The table lists the outward shift of the neighbours and maximum shift of a host atom of 16 fluorine vacancies, all calculated with SevenNet-0 in SevenNet.

| crystal | crystal structure | defect | mean outward shift of neighbours (Å) | max. shift of a host atom (Å) |
|---|---|---|---|---|
| CaHfO2F2 | R3m | F vacancy (7-fold site), cell of 23 atoms | -0.243 | 0.65 |
| Lu2YF9 | P-3m1 | F vacancy (site 1 of 5), cell of 35 atoms | -0.105 | 0.41 |
| SrCa2F6 | I4/mmm | F vacancy (10-fold site), cell of 35 atoms | -0.046 | 0.28 |
| BaZnBO3F | P-6 | F vacancy, cell of 27 atoms | -0.040 | 0.27 |
| Sc3C2F | P-3m1 | F vacancy, cell of 23 atoms | 0.024 | 0.04 |
| VF2 | rutile | F vacancy, +0.5% biaxial strain in the (001) plane, cell of 23 atoms | 0.074 | 0.10 |
| BaF2 | fluorite | F vacancy, cell of 23 atoms | 0.086 | 0.10 |
| PbF2 | Pnma | F vacancy (4-fold site), cell of 23 atoms | 0.099 | 0.21 |
| NiF2 | P4_2/mnm | F vacancy, cell of 23 atoms | 0.140 | 0.17 |
| CsCdF3 | cubic perovskite | F vacancy, cell of 34 atoms | 0.147 | 0.19 |
| MnFe3F8 | Cmmm | F vacancy (site 1 of 3), cell of 23 atoms | 0.160 | 0.25 |
| MgNiF4 | Cmmm | F vacancy (next to 1 Mg and 2 Ni), cell of 23 atoms | 0.162 | 0.28 |
| MgMn3F8 | Immm | F vacancy (site 3 of 3), cell of 23 atoms | 0.170 | 0.25 |
| Mg3NiF8 | P2/m | F vacancy (site 1 of 4), cell of 23 atoms | 0.193 | 0.26 |
| MgZn3F8 | Immm | F vacancy (site 1 of 3), cell of 35 atoms | 0.207 | 0.25 |
| MgHgF4 | Cmmm | F vacancy (2-fold site), −0.8% biaxial strain in the (100) plane, cell of 23 atoms | 0.233 | 0.33 |

For these crystals, the outward shift of the neighbours and the maximum shift of a host atom appear unrelated. The largest maximum shift of a host atom belongs to the F vacancy in CaHfO2F2 (0.65 Å), the smallest maximum shift of a host atom to the F vacancy in Sc3C2F (0.04 Å).